Using CP2K 2026.2 with PBE+D3, we computed the lattice parameter b and lattice parameter a of 6 crystals of space group Pmm2 that contain iodine. The table gives the values. Unlike the other columns, the mean atomic mass followed directly from the formula.

| crystal | b (Å) | mean atomic mass (u) | a (Å) |
|---|---|---|---|
| KLiAgI3 | 4.4546 | 89.1 | 4.425 |
| SrPbAsI | 5.0022 | 124.2 | 4.375 |
| KCuAgI3 | 4.4244 | 98.5 | 4.387 |
| KNaAgI3 | 4.5213 | 91.8 | 4.500 |
| Ca2Mg2As2IBr | 4.7853 | 60.7 | 4.531 |
| SrPbPI | 4.8367 | 113.2 | 4.289 |

On the whole, the mean atomic mass tended to be lower where the lattice parameter a was larger. Comparing SrPbAsI with SrPbPI gave an exception. SrPbAsI had a larger lattice parameter a, 4.375 Å against 4.289 Å, and still a mean atomic mass that was higher, 124.2 u against 113.2 u. Ca2Mg2As2IBr came out with the largest lattice parameter a, 4.531 Å, while SrPbPI had the smallest lattice parameter a, 4.289 Å.